The table lists the maximum atomic spin moment and maximum gap near the Fermi level of 10 point defects in crystals that contain sulfur, as calculated with PBE0 in VASP 6.6.1. The geometries were taken from an earlier relaxation with PBE.

| crystal | crystal structure | defect | max. spin moment of an atom (μB) | max. gap near the Fermi level (eV) |
|---|---|---|---|---|
| AlInS3 | R-3 | In vacancy, cell of 29 atoms | 0.4 | 1.5 |
| KLuS2 | R-3m | 14.3% Sr | 0.1 | 2.8 |
| KFeS2 | C2/c | Se-doped, cell of 32 atoms | 3.5 | 3.3 |
| Zn3Cd3TeSe3S2 | P31m | Cd vacancy, cell of 35 atoms | 0.4 | 1.3 |
| Cd2SeS | P3m1 | Au-doped, cell of 36 atoms | 0.2 | 1.0 |
| Mg4Te2SeS | Pm | P-doped, cell of 32 atoms | 0.1 | 2.1 |
| BaS | rock salt | Li interstitial, cell of 33 atoms | 0.0 | 2.8 |
| KYS2 | R-3m | 12.5% As | 0.3 | 1.9 |
| Pb6SeS5 | P-3m1 | 5.56% Cu | 0.0 | 1.1 |
| ZnS | P6_3mc | Sb-doped, cell of 32 atoms | 0.3 | 1.5 |

Values of maximum gap near the Fermi level extend from 1.0 eV, calculated for Au-doped Cd2SeS, up to 3.3 eV, calculated for Se-doped KFeS2. The maximum gap near the Fermi level and the maximum atomic spin moment vary largely independently of each other in the table.